## Computed density of states near the Fermi level, degree of spin polarisation near the Fermi level and net spin moment per atom for crystals that contain cobalt

I've put the density of states near the Fermi level, degree of spin polarisation near the Fermi level and net spin moment per atom of 10 crystals that contain cobalt into the table below. The figures come from TPSS calculations run in VASP. The crystal structures themselves come from an earlier relaxation with PBE. Just to be clear, the mean atomic masses are not computed results but are simply derived from the formulae.

```
crystal,structure,DOS within 0.2 eV of the Fermi level (states/eV per atom),degree of spin polarisation (%),net moment per atom (μB),mean atomic mass (u)
AlCdCoRu,P4mm,0.965,50,0.319,74.8
FeCoPd,P3m1,1.108,72,1.634,73.7
VCo2Si,Heusler,0.711,93,0.749,49.2
CoNi2RuSi4,Pm,0.378,33,0.047,48.7
Fe2Co2NiPt,P4/mmm,0.809,64,1.718,80.6
CoIr2Ru,C2/m,1.116,8,0.351,136.1
CoCuAg2,R3m,0.610,52,0.440,84.6
AlCo6Mo,P4/mmm,1.151,48,0.541,59.6
Al5Co4Ni,P4/m,0.456,47,0.146,42.9
TaCo6Mo,P4/mmm,0.684,4,0.252,78.8
```

VCo2Si has the highest degree of spin polarisation near the Fermi level in the table, at 93 %, and TaCo6Mo the lowest, at 4 %. If you compare two crystals, the one with the larger net spin moment per atom usually has the higher degree of spin polarisation near the Fermi level as well. The trend breaks down for Fe2Co2NiPt and VCo2Si. Although Fe2Co2NiPt has the larger net spin moment per atom of the two (1.718 μB and 0.749 μB), its degree of spin polarisation near the Fermi level is lower than that of VCo2Si (64 % and 93 %). The mean degree of spin polarisation near the Fermi level is 30 % for the 3 crystals that contain ruthenium and 54 % for all the others.